Calculated band gap on the k-point mesh, formation energy and maximum atomic spin moment, crystals of space group P2_1/c that contain oxygen

Calculations with PBE+U in VASP 6.6.1 gave the band gap on the k-point mesh, formation energy and maximum atomic spin moment of 11 crystals of space group P2_1/c that contain oxygen, which are listed in the table. Gaps under 0.1 eV are given as zero.

```
crystal    gap on the k-point mesh (eV)  formation energy (eV/atom)  max. spin moment of an atom (μB)
GdVO3                               1.9                       −3.24                              6.84
FeSeO3F                             2.7                       −1.71                              4.33
La2VFeO6                            1.3                       −3.07                              4.26
Li2FeS2O8                           4.5                       −2.11                              3.77
Ba2FeB2O6                           3.5                       −2.87                              3.74
Rb2KCrO3                            1.2                       −1.71                              2.84
Co2SiO4                             2.7                       −2.15                              2.75
Co2Ag2O3                            0.0                       −0.76                              2.62
HfCrO4                              1.1                       −2.98                              2.13
Y2ZnCrO6                            1.2                       −2.97                              2.09
Rb4V2O5                             1.0                       −1.94                              1.86
```

Co2Ag2O3 came out with the highest formation energy (−0.76 eV/atom), while GdVO3 had the lowest (−3.24 eV/atom). The formation energy and the maximum atomic spin moment showed no clear relation in this table.